Using VASP with r2SCAN, the maximum atomic spin moments were calculated for 8 crystals that contain potassium, and the table below presents them side by side. Before these calculations, the crystal structures had been relaxed with a different method, namely PBE+U. The mean atomic mass requires no calculation of the crystal at all, since it follows from the formula.

```
crystal               mean atomic mass (u)  max. spin moment of an atom (μB)
K3YV2O8 (P-3m1)                         31                              0.00
K3VO3 (P2_13)                           31                              0.00
CsK2NiF5 (P4/mbm)                       41                              1.72
K4CdNi3F12 (R-3m)                       34                              1.75
KNa7Co2O6 (C2/m)                        26                              2.51
KNaCrF5 (Cmcm)                          26                              2.84
Cs2KCo2F9 (P6_3/mmc)                    42                              3.19
K3Ti7MnO17 (Cm)                         28                              3.70
```

Knowing the maximum atomic spin moment of a crystal in this table tells us little about its mean atomic mass, since the two are not related in any evident way.